Table of change in volume per atom and distance to the site's neighbours for point defects in crystals that contain tin

The table lists the change in volume per atom and distance to the site's neighbours of 7 point defects in crystals that contain tin, as calculated with r2SCAN in VASP 6.6.1.

```
crystal    crystal structure                                         defect  change in volume (%)  mean distance to neighbours (Å)
AuSnBi                  P3m1                     Li-doped, cell of 27 atoms                −2.690                           2.7568
Sn4Se3S5                 R3m                                       12.5% Ga                −1.971                           2.5440
Si2Ge2SnC               P3m1  25% B, −2% biaxial strain in the (0001) plane                −1.428                           1.5559
AuSn               NiAs type                     Ti-doped, cell of 32 atoms                −1.010                           2.7989
Si3Ge8Sn5                 Pm                                        6.25% P                −0.311                           2.5278
Ca3SnO                 Pm-3m                     Sb-doped, cell of 40 atoms                −0.300                           3.4375
Si4Sn                   C2/m                                         25% Bi                 0.837                           2.7015
```

Knowing the change in volume per atom of a crystal in this table gives no clear indication of its distance to the site's neighbours. Averaged over the 3 crystals that contain silicon, the change in volume per atom is −0.301 %. For the remaining crystals the mean is −1.493 %.